Calculated values, rev-vdW-DF2 in CP2K 2026.2: density of states near the Fermi level, volume per atom and density for 7 crystals of space group Immm, one row per crystal. I took the mean atomic mass from the formula, not from the calculations.

```
crystal	DOS within 0.2 eV of the Fermi level (states/eV per atom)	volume per atom (Å³)	mean atomic mass (u)	density (g/cm³)
VPt2	0.7	14.54	147	16.79
TaPd2	0.6	15.68	131	13.90
Hf2TaC3	0.2	11.87	96	13.38
TaNb2C3	0.3	11.23	67	9.92
VW2Si6	0.3	13.43	65	8.07
Zn3Se2S	0.2	18.42	64	5.80
ZrTi2N3	0.4	10.48	38	6.05
```

I get the lowest density for Zn3Se2S (5.80 g/cm³) and the highest density for VPt2 (16.79 g/cm³). The mean atomic mass and the density tend to rise together in this table, although a few rows break the pattern. Zn3Se2S and ZrTi2N3 do not fit the trend: mean atomic mass 64 u against 38 u, yet density 5.80 g/cm³ against 6.05 g/cm³, so the density of Zn3Se2S is lower. Why is Zn3Se2S less dense than ZrTi2N3 despite the heavier atoms? Its volume per atom is larger: 18.42 Å³ compared with 10.48 Å³. That accounts for it.